### Films with (010) faces compared by work function, density of states near the Fermi level and surface energy

The table below holds calculated values of work function, density of states near the Fermi level and surface energy for 12 films with (010) faces. All of them come from PBEsol runs in GPAW.

```
crystal           crystal structure    film  work function (eV)  DOS within 0.2 eV of the Fermi level (states/eV per atom)  surface energy (J/m²)
NaO2(010)                      Pnnm   5.6 Å                 4.8                                                      1.175                    0.4
Zr2HfAl3Ni3(010)               Amm2   5.9 Å                 3.7                                                      1.009                    2.4
Pt2Mo(010)                     Immm   7.9 Å                 5.0                                                      0.995                    3.1
YTaSi2(010)                  Pmc2_1   5.3 Å                 3.5                                                      0.883                    1.8
TiGe2(010)                     Immm   5.3 Å                 4.3                                                      0.741                    1.6
NbSn2(010)                     Fddd   9.8 Å                 4.0                                                      0.673                    1.3
NbVS4(010)                     Cmmm  16.6 Å                 5.4                                                      0.616                    0.4
ZrPtSi2(010)                 Pmc2_1  20.8 Å                 3.1                                                      0.608                    2.5
W3Si5Ge(010)                     Cm   9.1 Å                 4.5                                                      0.541                    2.4
Ba2Si3Ge(010)                  Imm2   4.7 Å                 2.3                                                      0.529                    0.8
NiPdSiGe(010)                Pmc2_1   5.9 Å                 4.3                                                      0.508                    1.8
ZrHf2CN2(010)                  Imm2   9.1 Å                 2.6                                                      0.218                    1.7
```

The table reveals no clear link between the surface energy and the work function.